### Calculated ionisation energy, electron affinity and band gap for films with (100) faces

Listed below are the ionisation energy, electron affinity and band gap of 6 films with (100) faces, as calculated with PBE+D3 in GPAW. The atomic positions and cell shapes were relaxed with PBEsol first.

```
crystal         crystal structure             film  ionisation energy (eV)  electron affinity (eV)  band gap (eV)
Na5Br2Cl3(100)               C2/m            9.1 Å                    6.39                    2.00           4.40
Ga2O3(100)                   C2/m           17.9 Å                    7.02                    4.73           2.28
AgIO4(100)                  I-42m           13.0 Å                    6.53                    6.21           0.32
AlGa2P3(100)                I-4m2            5.8 Å                    5.51                    5.08           0.43
Mg3H2Cl4(100)              I4/mmm           10.9 Å                    7.57                    3.35           4.22
Si5C(100)                   I-4m2  3.6 Å, H-capped                    4.27                    3.28           1.00
```

Looking at the band gap column, the values range from 0.32 eV for AgIO4(100) up to 4.40 eV for Na5Br2Cl3(100). The band gap and the electron affinity tend to move in opposite directions: where the band gap is larger, the electron affinity is usually smaller. Ga2O3(100) and Si5C(100) go against this tendency. With a band gap of 2.28 eV, Ga2O3(100) is above Si5C(100) (1.00 eV), while the electron affinity of Ga2O3(100), 4.73 eV, is larger than that of Si5C(100), 3.28 eV.